Density of states near the Fermi level and Fermi velocity across crystals of the WC type

This entry covers 9 crystals of the WC type. Their density of states near the Fermi level and Fermi velocity come from PW91 calculations run in FLEUR. Before these calculations, all structures had been relaxed with PBE. The column for the mean atomic mass is taken from the formula rather than from the calculations.

\begin{tabular}{lrrr}
\hline
crystal & DOS within 0.2 eV of the Fermi level (states/eV per atom) & mean Fermi velocity (×10⁵ m/s) & mean atomic mass (u) \\
\hline
WN & 0.5 & 6.93 & 98.92 \\
WP & 0.4 & 6.61 & 107.41 \\
RuMo & 0.9 & 4.96 & 98.51 \\
NbC & 0.8 & 3.58 & 52.46 \\
TaP & 0.2 & 3.58 & 105.96 \\
CoRh & 1.2 & 3.47 & 80.92 \\
CoAg & 1.0 & 3.43 & 83.40 \\
CoCu & 1.0 & 3.30 & 61.24 \\
CrN & 0.7 & 3.28 & 33.00 \\
\hline
\end{tabular}

Crystals with a higher Fermi velocity mostly have a higher mean atomic mass as well. NbC and CoAg go against this: NbC has a Fermi velocity of 3.58 ×10⁵ m/s and CoAg one of 3.43 ×10⁵ m/s, but the mean atomic mass is 52.46 u for NbC and 83.40 u for CoAg, so that of NbC is lower. Looking at the Fermi velocity, CrN is at the low end of the table with 3.28 ×10⁵ m/s and WN at the high end with 6.93 ×10⁵ m/s.